# Crystals of three elements: net spin moments per atom

Take 11 crystals of three elements. Their net spin moments per atom, as listed below, were obtained from MS2 calculations in GPAW 26.7.0. The geometries were fixed in advance. They had been relaxed with PBEsol. Keep in mind that the mean atomic mass is not computed. It is fixed by the formula.

| crystal | structure | mean atomic mass (u) | net moment per atom (μB) |
|---|---|---|---|
| CeAuSn | P6_3mc | 152 | 0.332 |
| HfFePb | P-62m | 147 | 0.328 |
| MnFeRh2 | Heusler | 79 | 2.229 |
| HfCrN2 | P4/mmm | 65 | 0.636 |
| Rb4MoS4 | P-43m | 63 | 0.222 |
| Fe3Co2Ni7 | Pmm2 | 58 | 1.412 |
| SrRuO3 | cubic perovskite | 47 | 0.398 |
| ZrCrN2 | P4/mmm | 43 | 0.649 |
| Ga2CoO4 | spinel | 37 | 0.000 |
| ZrNiF6 | Fm-3m | 33 | 0.250 |
| ZrMnF6 | Fm-3m | 33 | 0.625 |

MnFeRh2 has the largest net spin moment per atom here, 2.229 μB. Ga2CoO4 has the smallest, 0.000 μB. Does the net spin moment per atom follow the mean atomic mass? In this table, not in any clear way.